Calculated mean nearest-neighbour distance, band gap and density for crystals that contain silver

Below are mean nearest-neighbour distance, band gap and density of 9 crystals that contain silver. None of the values is measured. They were computed in SIESTA 5.4.2 with PBEsol+D3.

| crystal | structure | mean nearest-neighbour distance (Å) | band gap (eV) | density (g/cm³) |
|---|---|---|---|---|
| Li2CuAgS2 | P-4m2 | 2.4344 | 0.46 | 4.5 |
| NaAgF2 | R-3m | 2.3241 | 1.31 | 5.3 |
| Na4Ag4Te2SeS | I4mm | 2.8124 | 0.23 | 5.6 |
| Ag2CO3 | P6_3/mmc | 1.6963 | 0.67 | 5.8 |
| Na2Ag2TeSe | P4mm | 2.8671 | 0.21 | 5.8 |
| GaAg2BTe3Se | P1 | 2.3390 | 1.01 | 6.4 |
| AgBiPCl | R3m | 2.7139 | 0.46 | 7.1 |
| GaAgO2 | P6_3/mmc | 2.0184 | 0.67 | 7.3 |
| AgAuS | Cmcm | 2.4438 | 0.00 | 10.2 |

For mean nearest-neighbour distance, Na2Ag2TeSe leads with 2.8671 Å. Ag2CO3 comes last with 1.6963 Å. Sorting by band gap roughly reverses the order by mean nearest-neighbour distance. The crystals with a larger band gap mostly show a smaller mean nearest-neighbour distance. The trend fails for NaAgF2 and Ag2CO3. By band gap, NaAgF2 is ahead: 1.31 eV against 0.67 eV. By mean nearest-neighbour distance, the result is larger for NaAgF2: 2.3241 Å against 1.6963 Å.

Measured band gaps are usually larger than those from PBEsol+D3.